# Band gaps in a set of crystals of space group P2

Calculations with r2SCAN, performed in VASP, provide the band gaps of the 8 crystals of space group P2 tabulated below. Structural relaxation had been performed separately, with PBEsol, before the values reported here were computed. The column for mean atomic mass requires no calculation, since it is determined by the chemical formula.

| crystal | band gap (eV) | mean atomic mass (u) |
|---|---|---|
| HfV2MoO8 | 0.0 | 42.0 |
| HfNbV2O8 | 0.0 | 41.8 |
| InCuW2O8 | 0.7 | 56.2 |
| ZrHfTi2O8 | 3.3 | 41.1 |
| ZrHfTiGeO8 | 3.5 | 43.2 |
| Y2TaNbO8 | 4.0 | 48.3 |
| LuYTa2O8 | 4.5 | 62.8 |
| LuScTa2O8 | 4.7 | 59.2 |

The data suggest that band gap and mean atomic mass are linked, in the sense that a higher mean atomic mass is mostly found together with a larger band gap. Against this tendency, ZrHfTi2O8 has a larger band gap than HfV2MoO8 (3.3 eV and 0.0 eV) but a lower mean atomic mass (41.1 u and 42.0 u). ZrHfTiGeO8 and InCuW2O8 also depart from the tendency. The band gap of ZrHfTiGeO8 is larger (3.5 eV compared with 0.7 eV), but its mean atomic mass is lower, at 43.2 u against 56.2 u for InCuW2O8. Separating out the 3 crystals that contain tantalum gives a mean band gap of 4.4 eV for this subset and 1.5 eV for the others.